### Crystals of space group C2/m: mean nearest-neighbour distance and formation energy

The table below gives the mean nearest-neighbour distance and formation energy of 9 crystals of space group C2/m, which I calculated with PET-OMAD-S in UPET.

<table>
<tr><th>crystal</th><th>mean nearest-neighbour distance (Å)</th><th>formation energy (eV/atom)</th></tr>
<tr><td>Y2Sc4AlN7</td><td>2.212</td><td>−1.814</td></tr>
<tr><td>ZrTaN2</td><td>2.204</td><td>−1.631</td></tr>
<tr><td>Zr6C5</td><td>2.249</td><td>−0.922</td></tr>
<tr><td>AgAuPd6Sn4</td><td>2.709</td><td>−0.449</td></tr>
<tr><td>In2PdPt</td><td>2.780</td><td>−0.339</td></tr>
<tr><td>InSn</td><td>3.315</td><td>−0.007</td></tr>
<tr><td>BiAs</td><td>2.696</td><td>0.046</td></tr>
<tr><td>Al5In2</td><td>2.833</td><td>0.094</td></tr>
<tr><td>WGeSn</td><td>2.718</td><td>0.190</td></tr>
</table>

I find the largest value of formation energy for WGeSn, 0.190 eV/atom, and the smallest for Y2Sc4AlN7, −1.814 eV/atom. Crystals with a higher formation energy mostly have a larger mean nearest-neighbour distance as well. The tendency does not hold for WGeSn and InSn. Although WGeSn has the higher formation energy, 0.190 eV/atom compared with −0.007 eV/atom, its mean nearest-neighbour distance of 2.718 Å is smaller than the 3.315 Å of InSn. There is a further exception in my results. For BiAs I obtain a formation energy of 0.046 eV/atom and a mean nearest-neighbour distance of 2.696 Å, whereas for In2PdPt the values are −0.339 eV/atom and 2.780 Å. So BiAs has the higher formation energy, yet its mean nearest-neighbour distance is smaller than that of In2PdPt.